The formation energy and degree of spin polarisation near the Fermi level of 17 crystals that contain iron were calculated with PBEsol in GPAW and are tabulated below.

```
crystal     structure  formation energy (eV/atom)  degree of spin polarisation (%)
NaLaTaFeO6      F-43m                     −2.4904                            100.0
ScFeGe          P-62m                     −0.6176                             51.8
Mn3Fe3Si2       P-6m2                     −0.2763                             10.4
AlFeNi3Pd3      P-4m2                     −0.2693                             41.2
Fe3Ge           Fm-3m                     −0.1525                             17.5
Ga2Fe4Co         R-3m                     −0.1471                             22.8
Fe6SiSn          R-3m                     −0.1425                             13.1
Fe2Ni5Pd         Pmmm                     −0.0614                             59.3
FeCoPt           I4mm                     −0.0461                             60.1
Fe2PdPt          C2/m                     −0.0322                             57.9
Fe5Co3Pd2      P4/mmm                     −0.0130                             64.2
FeCoNi           C2/m                     −0.0027                             57.9
FeCoNi3Pd3      P-4m2                      0.0145                             74.3
Fe3Ni            R-3m                      0.0337                             38.8
Fe2Co3           C2/m                      0.0486                             34.0
FeNiSbI          P3m1                      0.1286                             34.6
FeW3             R-3m                      0.1430                             29.8
```

Degree of spin polarisation near the Fermi level and formation energy are not clearly related in these crystals. The highest formation energy, 0.1430 eV/atom, belongs to FeW3, the lowest, −2.4904 eV/atom, to NaLaTaFeO6.